## Young's modulus and lattice parameter c of crystals of the CdI2 type

The table lists Young's modulus and lattice parameter c for 8 crystals of the CdI2 type, calculated with PBEsol in Quantum ESPRESSO.

```
crystal	Young's modulus (GPa)	c (Å)
IrRu2	582	6.572
CuRu2	312	6.387
TaMo2	279	2.778
TiW2	237	2.748
Al2Co	165	6.066
TiNb2	110	2.824
CaGe2	74	4.825
Al2Cd	43	7.387
```

Of all entries, IrRu2 shows the highest Young's modulus (582 GPa) and Al2Cd the lowest (43 GPa). Sorting by lattice parameter c gives no recognisable pattern in Young's modulus.